For 8 point defects in crystals that contain nitrogen, the change in volume per atom and distance to the site's neighbours were calculated with PET-MAD-S 1.6 using UPET. The results are given in the table.

| crystal | crystal structure | defect | change in volume (%) | mean distance to neighbours (Å) |
|---|---|---|---|---|
| Sc3InN4 | C2/m | Al-doped, cell of 32 atoms | -2.3 | 2.152 |
| Zr2CN | P4/mmm | 16.7% Hf | -0.9 | 2.324 |
| Ga2PN | P3m1 | 5.56% Si | -0.5 | 1.780 |
| Y2ScInN4 | I-4m2 | Sn-doped, cell of 32 atoms | -0.1 | 2.313 |
| Ga2InN3 | R3 | Cd-doped, cell of 24 atoms | 0.4 | 2.188 |
| NbMo2CN2 | P3m1 | B-doped, cell of 24 atoms | 0.7 | 2.234 |
| GaAlN2 | P3m1 | Sc-doped, cell of 32 atoms | 2.2 | 2.047 |
| TaW2N3 | P-6m2 | F-doped, cell of 24 atoms | 3.8 | 2.428 |

F-doped TaW2N3 has the largest distance to the site's neighbours of all entries, 2.428 Å, while Ga2PN with 5.56% Si has the smallest distance to the site's neighbours, 1.780 Å. The data give no indication of a systematic dependence of the distance to the site's neighbours on the change in volume per atom. For the 3 crystals that contain gallium, the mean distance to the site's neighbours is 2.005 Å. For the remaining crystals it is 2.290 Å.